Below are 12 crystals of space group Cmcm that contain oxygen with their band gap and volume per atom. All values are calculated: LAK, run in VASP 6.6.1.

```
crystal    band gap (eV)  volume per atom (Å³)
MgSiO3               6.2                 8.168
Li4SiO4              6.4                 9.021
Li4GeO4              5.0                 9.742
MgTi2O5              3.3                11.585
CaIrO3               0.0                11.741
SrCaTi2O6            2.6                11.866
CaTi2PbO6            1.8                12.017
BaCaTi2O6            2.4                12.406
MgSn2O5              2.8                13.076
MgHf2O5              5.4                13.281
BiPO4                4.4                13.584
MgZr2O5              5.0                13.695
```

MgZr2O5 has the largest volume per atom in the table, 13.695 Å³. MgSiO3 has the smallest, 8.168 Å³. There is no obvious link between the band gap and the volume per atom in these data. The group series MgTi2O5 11.585 Å³, MgZr2O5 13.695 Å³, MgHf2O5 13.281 Å³ shows no monotonic change in the volume per atom.